# Summary of surface energy and mean nearest-neighbour distance for films with (11-20) faces that contain phosphorus

The table below lists the surface energy and mean nearest-neighbour distance of 9 films with (11-20) faces that contain phosphorus. All values were calculated with PET-OMat-S in UPET.

| crystal | crystal structure | film | surface energy (J/m²) | mean nearest-neighbour distance (Å) |
|---|---|---|---|---|
| K4HgP2(11-20) | R-3m | 11.2 Å | 0.248 | 2.872 |
| GaInP2(11-20) | P3m1 | 4.0 Å | 0.449 | 2.370 |
| AlGaSbP(11-20) | R3m | 8.2 Å | 0.457 | 2.448 |
| ZnGeAsP(11-20) | R3m | 6.0 Å | 0.488 | 2.384 |
| Co2PBr(11-20) | P-6m2 | 8.1 Å | 0.589 | 2.233 |
| BeGeAsP(11-20) | R3m | 9.4 Å | 0.750 | 2.230 |
| Al3AsP2(11-20) | P3m1 | 9.8 Å | 0.807 | 2.373 |
| AlGa2P3(11-20) | P3m1 | 5.7 Å | 0.839 | 2.356 |
| Hf2PN(11-20) | R-3m | 3.4 Å | 1.263 | 2.177 |

The mean nearest-neighbour distance and the surface energy mostly move in opposite directions. A crystal with a larger mean nearest-neighbour distance usually has a lower surface energy. One exception: ZnGeAsP(11-20) has a larger mean nearest-neighbour distance than GaInP2(11-20) (2.384 Å against 2.370 Å), while the surface energy of ZnGeAsP(11-20) is higher (0.488 J/m² against 0.449 J/m²). Al3AsP2(11-20) and Co2PBr(11-20) likewise go against the tendency. With a mean nearest-neighbour distance of 2.373 Å, Al3AsP2(11-20) is above Co2PBr(11-20) at 2.233 Å. Even so, the surface energy of Al3AsP2(11-20) is higher: 0.807 J/m² against 0.589 J/m². The surface energy ranges from 0.248 J/m² for K4HgP2(11-20) to 1.263 J/m² for Hf2PN(11-20).